Calculated minimum direct gap and ionisation energy for films that contain sulfur

The table lists the minimum direct gap and ionisation energy of 9 films that contain sulfur, calculated with r2SCAN in VASP. Structures come from an earlier relaxation with PBEsol.

| crystal | crystal structure | film | minimum direct gap (eV) | ionisation energy (eV) |
|---|---|---|---|---|
| MgSnCS(11-20) | R3m | 5.7 Å | 0.486 | 3.56 |
| Bi4Te3S3(010) | Cm | 4.2 Å | 1.711 | 5.01 |
| MgS(001) | rock salt | 7.8 Å | 4.018 | 5.80 |
| PbS(110) | rock salt | 14.6 Å | 0.206 | 4.25 |
| SnPbSeS(11-20) | P3m1 | 6.2 Å | 1.080 | 4.94 |
| BaCSNCl(010) | P2_1/m | 4.6 Å | 4.608 | 6.71 |
| Hg2SeS(110) | – | 9 Å, S at the surface | 0.811 | 5.69 |
| Li2S(110) | antifluorite | 16.0 Å | 3.997 | 5.67 |
| Zn3CdHgS5(11-20) | R3m | 7.8 Å | 2.076 | 6.21 |

Of all the entries, BaCSNCl(010) has the highest ionisation energy, at 6.71 eV. The lowest ionisation energy, 3.56 eV, is found for MgSnCS(11-20). Where the ionisation energy is higher, the minimum direct gap is mostly larger too. Hg2SeS(110) and Bi4Te3S3(010) run against this: Hg2SeS(110) has the higher ionisation energy (5.69 eV against 5.01 eV), yet its minimum direct gap is smaller, 0.811 eV against 1.711 eV. Compare MgS(001) and Hg2SeS(110): close in ionisation energy (5.80 eV, 5.69 eV), they are well apart in minimum direct gap (4.018 eV, 0.811 eV).